## Calculated lattice parameter a, effective electron mass and effective hole mass for crystals with the zinc-blende structure

Using SIESTA with PBE+D3, lattice parameter a, effective electron mass and effective hole mass were calculated for 7 crystals with the zinc-blende structure. The table gives the results. The column for mean atomic mass is taken from the formula of each crystal.

| crystal | mean atomic mass (u) | a (Å) | electron mass (mₑ) | hole mass (mₑ) |
|---|---|---|---|---|
| GaAs | 72 | 5.749 | 0.019 | 0.051 |
| InP | 73 | 5.941 | 0.049 | 0.119 |
| ZnTe | 96 | 6.184 | 0.085 | 0.193 |
| BP | 21 | 4.552 | 0.314 | 0.286 |
| AlP | 29 | 5.500 | 0.323 | 0.341 |
| ZnS | 49 | 5.370 | 0.179 | 0.380 |
| MgTe | 76 | 6.472 | 0.175 | 0.422 |

A higher mean atomic mass tends to come with a larger lattice parameter a in this set. Compare ZnTe with MgTe. The mean atomic mass of ZnTe is 96 u, that of MgTe 76 u, and yet the lattice parameter a of ZnTe (6.184 Å) is smaller than that of MgTe (6.472 Å). Of all entries, MgTe has the largest lattice parameter a (6.472 Å) and BP the smallest (4.552 Å).